**Band gaps for a set of crystals with the zinc-blende structure**

For 12 crystals with the zinc-blende structure we calculated the band gaps with r2SCAN+D3(BJ), using VASP, and collected the results in the table below. The structures used here are not relaxed with the same method. They were relaxed earlier with PBEsol. The mean atomic mass is included for reference. It follows from the formula and involves no calculation of the crystal.

\begin{tabular}{lrr}
\hline
crystal & mean atomic mass (u) & band gap (eV) \\
\hline
InN & 64.41 & 0.0 \\
HgSe & 139.78 & 0.0 \\
HgS & 116.33 & 0.0 \\
HgTe & 164.09 & 0.0 \\
CdTe & 120.00 & 1.3 \\
BP & 20.89 & 1.4 \\
CuI & 95.22 & 1.7 \\
ZnTe & 96.49 & 1.9 \\
AlP & 28.98 & 1.9 \\
ZnS & 48.72 & 2.8 \\
MgTe & 75.95 & 3.2 \\
BN & 12.41 & 5.0 \\
\hline
\end{tabular}

The 3 crystals that contain mercury have a mean band gap of 0.0 eV. The others have a mean of 2.1 eV. Across the table, a higher mean atomic mass tends to go with a smaller band gap. Compare MgTe with BP. Although MgTe has the higher mean atomic mass (75.95 u, against 20.89 u), its band gap of 3.2 eV is larger than the 1.4 eV of BP. The same happens for ZnTe and InN. Although ZnTe has a higher mean atomic mass (96.49 u, against 64.41 u for InN), its band gap is larger, at 1.9 eV compared with 0.0 eV.